### Distance to the site's neighbours and change in volume per atom of point defects in crystals that contain indium

Table 1 gives calculated values of distance to the site's neighbours and change in volume per atom for 18 point defects in crystals that contain indium. The calculations used PBEsol and were run in the unnamed code.

```
crystal     crystal structure                      defect  mean distance to neighbours (Å)  change in volume (%)
In2S3                    R-3c   I-doped, cell of 30 atoms                             3.11                 4.318
GaInN2                     Cm  Sn-doped, cell of 36 atoms                             2.10                 2.239
InB2N3                 Cmc2_1  Si-doped, cell of 48 atoms                             1.76                 2.174
Mg2InAgS4               I-42m                       5% Bi                             2.81                 2.025
AlGa2In3N6                 Cm  Pb-doped, cell of 36 atoms                             2.19                 1.329
In5As2P2N                 R3m                    12.5% Se                             2.70                 1.196
CuInS2                  I-42d  Ir-doped, cell of 32 atoms                             2.28                 0.836
Nb3In                   Pm-3n  Hf-doped, cell of 32 atoms                             3.09                 0.682
AlGaIn2N4                P2_1  Fe-doped, cell of 32 atoms                             1.98                 0.050
Zr6In2Co                P-62m  Hf-doped, cell of 27 atoms                             3.17                -0.150
InSb                 wurtzite                    4.17% Cd                             2.78                -0.345
In4CdP4S                  R3m  Ge-doped, cell of 40 atoms                             2.42                -0.463
In2O3                    R-3c  Li-doped, cell of 30 atoms                             2.21                -0.747
ScIn3S6                    R3  Ti-doped, cell of 40 atoms                             2.47                -0.996
InPd                CsCl type  Fe-doped, cell of 32 atoms                             2.74                -1.344
InP                 rock salt                    6.25% Fe                             2.27                -1.448
In3AsP2                    Cm                    5.56% Ru                             2.29                -1.683
YSc2InN4                I-4m2                      25% Ti                             2.20                -2.353
```

I-doped In2S3 shows the largest change in volume per atom in the table, with 4.318 %. YSc2InN4 with 25% Ti lies at the other end, with -2.353 %. No systematic trend links the distance to the site's neighbours to the change in volume per atom in this set. With 3.11 Å and 3.09 Å, the distances to the site's neighbours of I-doped In2S3 and Hf-doped Nb3In are close. Their changes in volume per atom of 4.318 % and 0.682 % are not.